Below are maximum atomic spin moment and gap between filled and empty levels for 11 point defects in crystals that contain boron. The values were computed with LDA, using CP2K. All crystal structures come from a prior relaxation with r2SCAN.

\begin{tabular}{lrrrr}
\hline
crystal & crystal structure & defect & max. spin moment of an atom (μB) & gap between filled and empty levels (eV) \\
\hline
Al3BN4 & Cmc2\_1 & Fe-doped, cell of 48 atoms & 3.793 & 0.8 \\
GaBO3 & R-3c & B vacancy, cell of 39 atoms & 0.884 & 0.2 \\
InBO3 & R-3c & N-doped, cell of 40 atoms & 0.877 & 0.9 \\
AlBN2 & R3m & Al vacancy, cell of 63 atoms & 0.848 & 0.4 \\
AlBO3 & R-3c & 4.17\% P & 0.808 & 0.7 \\
BN & – & 11.1\% Si, sheet & 0.756 & 1.3 \\
Na3BN2 & P2\_1/c & B interstitial, cell of 25 atoms & 0.410 & 0.3 \\
AlGaB4N6 & Cm & Pb-doped, cell of 72 atoms & 0.409 & 0.2 \\
Al2B3N5 & R3m & Pb-doped, cell of 40 atoms & 0.381 & 0.1 \\
GaBN2 & P3m1 & Pb-doped, cell of 48 atoms & 0.381 & 0.2 \\
BP & – & O-doped, sheet, cell of 32 atoms & 0.117 & 0.0 \\
\hline
\end{tabular}

BN with 11.1% Si has the largest gap between filled and empty levels in the table (1.3 eV), O-doped BP the smallest (0.0 eV). In most cases, the larger the maximum atomic spin moment, the larger the gap between filled and empty levels. Compare the B vacancy in GaBO3 and BN with 11.1% Si: maximum atomic spin moment 0.884 μB against 0.756 μB, gap between filled and empty levels 0.2 eV against 1.3 eV. Here the larger maximum atomic spin moment comes with a gap between filled and empty levels that is smaller. Crystals that contain gallium (3 of them) average 0.2 eV in gap between filled and empty levels. The remaining crystals average 0.6 eV. Although the B vacancy in GaBO3 and N-doped InBO3 are nearly equal in maximum atomic spin moment, at 0.884 μB and 0.877 μB, their gap between filled and empty levels differs clearly, at 0.2 eV and 0.9 eV.